This table contains 11 crystals of space group R-3c together with their band gap and maximum atomic spin moment, each calculated with PBE as implemented in VASP 6.6.1. The calculations used crystal structures that had been relaxed with PBEsol. Measured band gaps are generally larger than those calculated with PBE.

| crystal | band gap (eV) | max. spin moment of an atom (μB) |
|---|---|---|
| V2O3 | 0.00 | 1.03 |
| Fe3C | 0.00 | 1.79 |
| CoCO3 | 0.28 | 2.61 |
| Fe2O3 | 0.00 | 0.94 |
| ScTiO3 | 0.00 | 0.76 |
| VBO3 | 0.00 | 1.91 |
| FeF3 | 1.64 | 4.03 |
| MnCO3 | 2.19 | 4.45 |
| CrF3 | 1.19 | 2.84 |
| FeCO3 | 0.00 | 3.60 |
| Cr2O3 | 1.55 | 2.56 |

With some exceptions, the crystals with a larger maximum atomic spin moment are also those with a larger band gap. FeCO3 and Cr2O3 do not follow this trend. FeCO3 has the larger maximum atomic spin moment (3.60 μB against 2.56 μB), but its band gap is smaller (0.00 eV against 1.55 eV). The maximum atomic spin moment ranges from 0.76 μB for ScTiO3 to 4.45 μB for MnCO3.